### A comparison of formation energy and mean nearest-neighbour distance across crystals of space group Pmm2

This table summarises the formation energy and mean nearest-neighbour distance of 16 crystals of space group Pmm2. The values are not measured but were calculated with PBEsol in GPAW 26.7.0. Of the quantities listed, only the mean atomic mass is independent of the calculations, since it is fixed by the formula. Whether all of these crystals can actually be made is not something calculations of this kind reveal, and several exist only on paper.

```
crystal,formation energy (eV/atom),mean nearest-neighbour distance (Å),mean atomic mass (u)
ZrTi3V2N6,-1.6097,2.08,35.06
CdSn3TeS3,-0.3847,2.78,86.54
GaBSbAs,0.1801,2.28,69.30
SrCaTi2O6,-3.2031,2.02,31.94
TaNbV2N4,-1.3073,2.12,53.97
MgInP2C2,0.3430,1.95,37.52
NiPdSiGe,-0.4044,2.44,66.46
Cd4Te2SeS,-0.4656,2.63,101.98
NbVN2,-1.2867,2.12,42.97
Ga2BiSb,-0.0436,2.68,117.55
PtRu3,0.0481,2.65,124.57
InBAsP,0.1226,2.20,57.88
BaSrTi2O6,-3.2093,2.08,41.67
AlGaIn2Sb4,-0.0943,2.70,101.67
Ta2O5,-2.8162,1.93,63.13
ZrTiGe2O8,-2.3291,1.89,34.36
```

Within this set, the largest mean nearest-neighbour distance belongs to CdSn3TeS3 (2.78 Å), while the smallest mean nearest-neighbour distance is found for ZrTiGe2O8 (1.89 Å). As a rule, though with some exceptions, the crystals with a larger mean nearest-neighbour distance are also those with a higher mean atomic mass. ZrTi3V2N6 departs from this tendency. Its mean nearest-neighbour distance is larger than that of Ta2O5 (2.08 Å against 1.93 Å), yet its mean atomic mass is lower (35.06 u against 63.13 u). The comparison of CdSn3TeS3 with PtRu3 likewise departs from the trend. Here CdSn3TeS3 exhibits the larger mean nearest-neighbour distance (2.78 Å versus 2.65 Å), yet its mean atomic mass of 86.54 u is lower than the 124.57 u found for PtRu3.